Worked example: the minimum direct gap and effective hole mass of crystals of space group R3m that contain phosphorus

The following table gives calculated values for the minimum direct gap and effective hole mass of 9 crystals of space group R3m that contain phosphorus. The calculations were carried out in VASP 6.6.1 with PBE. Unlike the other columns, the mean atomic mass does not come from the calculations but from the formula of each crystal.

| crystal | mean atomic mass (u) | minimum direct gap (eV) | hole mass (mₑ) |
|---|---|---|---|
| Ga4As3P | 67 | 0.405 | 0.07 |
| Li4CuAgP2 | 33 | 0.650 | 0.20 |
| AlGaIn2P4 | 56 | 0.818 | 0.19 |
| AlGa3InP5 | 51 | 1.123 | 0.27 |
| Al5Ga2As5P2 | 51 | 1.131 | 0.22 |
| Al6GaAs6P | 51 | 1.341 | 0.22 |
| B4SbAsP2 | 38 | 1.640 | 0.30 |
| Al4InAs2P3 | 47 | 1.672 | 0.30 |
| LaCuPCl | 67 | 1.988 | 1.62 |

The minimum direct gap ranges from 0.405 eV for Ga4As3P to 1.988 eV for LaCuPCl. There is a general tendency for the minimum direct gap to be larger where the effective hole mass is larger. The tendency does not hold for every pair. Compare AlGa3InP5 and Al6GaAs6P: AlGa3InP5 has the larger effective hole mass (0.27 mₑ against 0.22 mₑ), while its minimum direct gap is smaller (1.123 eV against 1.341 eV). The 5 crystals that contain gallium have a mean minimum direct gap of 0.964 eV, while the others have a mean of 1.488 eV.